Below are bulk modulus and lattice parameter a of 8 crystals of space group P6/mmm that contain silicon. All values come from PBEsol calculations in the unnamed code.

| crystal | bulk modulus (GPa) | a (Å) |
|---|---|---|
| ThSi2 | 117.5 | 4.092 |
| SrSi2 | 56.4 | 4.098 |
| TaSi2 | 173.9 | 4.360 |
| NbSi2 | 166.5 | 4.362 |
| ZrCo6Si6 | 220.5 | 4.849 |
| LaPd2Si3 | 132.8 | 5.341 |
| LuRu3Si2 | 204.1 | 5.441 |
| ThRu3Si2 | 211.2 | 5.571 |

The lattice parameter a ranges from 4.092 Å for ThSi2 to 5.571 Å for ThRu3Si2. In most cases, the lattice parameter a increases as the bulk modulus does. TaSi2 departs from this. Its bulk modulus is higher than that of LaPd2Si3 (173.9 GPa against 132.8 GPa), yet its lattice parameter a is smaller (4.360 Å against 5.341 Å). A further deviation concerns ZrCo6Si6 and LuRu3Si2. Although ZrCo6Si6 has the higher bulk modulus (220.5 GPa, compared with 204.1 GPa for LuRu3Si2), its lattice parameter a is smaller, at 4.849 Å compared with 5.441 Å for LuRu3Si2.